Density of states near the Fermi level and work function computed for sheets that contain selenium

Below are calculated values of the density of states near the Fermi level and work function for 11 sheets that contain selenium, obtained with optB88-vdW in CP2K. Each structure was first relaxed with PBE+D3(BJ), and these calculations started from the result.

| crystal | form | DOS within 0.2 eV of the Fermi level (states/eV per atom) | work function (eV) |
|---|---|---|---|
| NbSe2 | 2 layers | 0.873 | 5.792 |
| TaSe2 | 3 layers | 0.817 | 5.609 |
| TaMoSe4 | 2 layers | 0.584 | 5.593 |
| ReMoSe4 | single layer | 0.428 | 4.378 |
| HfTaSe4 | 2 layers | 0.386 | 4.987 |
| ReWSe4 | single layer | 0.371 | 4.462 |
| Zr3TaSe8 | single layer | 0.317 | 5.290 |
| ZrHfTaSe6 | 2 layers | 0.317 | 5.147 |
| Ta2PdSe5 | single layer | 0.217 | 5.186 |
| YNbSe4 | single layer | 0.158 | 5.959 |
| Ta2PdSe6 | single layer | 0.130 | 5.153 |

YNbSe4 stands out with the largest work function, 5.959 eV, whereas the smallest value, 4.378 eV, is found for ReMoSe4. Sorting the crystals by density of states near the Fermi level gives no clear ordering of the work function.